## Calculated formation energy, density and mean nearest-neighbour distance of crystals that contain chlorine

Collected here are the formation energy, density and mean nearest-neighbour distance of 7 crystals that contain chlorine, as obtained from PET-OMat-S calculations in UPET.

```
crystal	structure	formation energy (eV/atom)	density (g/cm³)	mean nearest-neighbour distance (Å)
Cs2LiYCl6	Fm-3m	-2.315	3.2	2.87
Ca2PCl	R-3m	-1.745	2.4	2.89
Li2CuCl3	P-3m1	-1.417	3.0	2.56
K2In2IBr2Cl	P4mm	-1.254	3.6	3.27
CsCdI2Cl	Pmmm	-1.234	4.5	3.09
TiBrCl	Imma	-1.104	4.0	2.77
AgCl	rock salt	-0.570	5.4	2.80
```

Among these crystals, the highest formation energy belongs to AgCl (−0.570 eV/atom) and the lowest formation energy to Cs2LiYCl6 (−2.315 eV/atom). Where the formation energy is higher, the density is mostly higher too. An exception to the tendency is found in Ca2PCl and Cs2LiYCl6, where the formation energy is higher for Ca2PCl (−1.745 eV/atom versus −2.315 eV/atom) while the density of Ca2PCl is lower (2.4 g/cm³ versus 3.2 g/cm³).